**Calculated mean nearest-neighbour distance, Young's modulus and band gap of crystals that contain zinc**

Calculations with PBEsol+D3 in SIESTA 5.4.2 gave the mean nearest-neighbour distance, Young's modulus and band gap of the 17 crystals that contain zinc shown below.

| crystal | structure | mean nearest-neighbour distance (Å) | Young's modulus (GPa) | band gap (eV) |
|---|---|---|---|---|
| ZnGeBr6 | R3 | 2.532 | 32.08 | 1.2 |
| ZnSnSe2 | R3m | 2.558 | 42.11 | 0.2 |
| MgZnSe2 | R3m | 2.473 | 48.87 | 1.8 |
| ZnCd3SeS3 | R3m | 2.393 | 50.72 | 1.3 |
| Zn2TeSe | Pmn2_1 | 2.484 | 54.34 | 1.0 |
| Zn2TeSe | P3m1 | 2.493 | 57.15 | 0.6 |
| Zn4TeSe3 | P-43m | 2.469 | 60.51 | 1.2 |
| Zn3Te2S | I-4m2 | 2.465 | 65.11 | 1.3 |
| Zn4TeS3 | P3m1 | 2.331 | 70.33 | 0.4 |
| ZnO | P4_2/mnm | 1.930 | 79.82 | 1.0 |
| Zn4S3O | P-43m | 2.130 | 92.20 | 1.2 |
| Zn4SO3 | P-43m | 2.026 | 108.39 | 0.5 |
| LiZnP | half-Heusler | 2.442 | 129.44 | 1.2 |
| ZnIn2SnO6 | R3 | 2.063 | 162.91 | 1.0 |
| LiZnN | half-Heusler | 2.090 | 192.85 | 0.8 |
| ZnGa2O4 | spinel | 1.975 | 213.55 | 2.6 |
| ZnSiN2 | R3m | 1.776 | 216.35 | 0.9 |

The Young's modulus ranges from 32.08 GPa for ZnGeBr6 to 216.35 GPa for ZnSiN2. The mean nearest-neighbour distance and the Young's modulus broadly move in opposite directions across the table. An exception is LiZnN. With a larger mean nearest-neighbour distance than ZnO (2.090 Å and 1.930 Å), it has the higher Young's modulus (192.85 GPa and 79.82 GPa). MgZnSe2 and LiZnP are close in mean nearest-neighbour distance, at 2.473 Å and 2.442 Å, yet well apart in Young's modulus, at 48.87 GPa and 129.44 GPa. Dividing the table by whether the crystals contain selenium gives 6 crystals with a mean Young's modulus of 52.28 GPa and a remainder with a mean of 123.91 GPa. PBEsol+D3 usually underestimates band gaps relative to measurement.